Mean nearest-neighbour distance and density of states near the Fermi level across crystals of space group Pmn2_1

The table below lists the mean nearest-neighbour distance and density of states near the Fermi level of 8 crystals of space group Pmn2_1, all calculated with PBEsol in VASP 6.6.1.

| crystal | mean nearest-neighbour distance (Å) | DOS within 0.2 eV of the Fermi level (states/eV per atom) |
|---|---|---|
| Ag2PdSn | 2.829 | 0.363 |
| HfNiGe2 | 2.466 | 0.384 |
| TiNiGe2 | 2.443 | 0.420 |
| MgCuSe2 | 2.410 | 0.634 |
| ZrNiGe2 | 2.477 | 0.392 |
| InCuAgSn | 2.693 | 0.357 |
| Ag2SiSn | 2.690 | 0.369 |
| HfMnSi2 | 2.438 | 0.394 |

Looking down the columns, crystals with a higher density of states near the Fermi level usually show a smaller mean nearest-neighbour distance. For Ag2PdSn and InCuAgSn, the density of states near the Fermi level is 0.363 states/eV per atom and 0.357 states/eV per atom, and the mean nearest-neighbour distance is 2.829 Å and 2.693 Å. Here the crystal with the higher density of states near the Fermi level has the larger mean nearest-neighbour distance, against the tendency.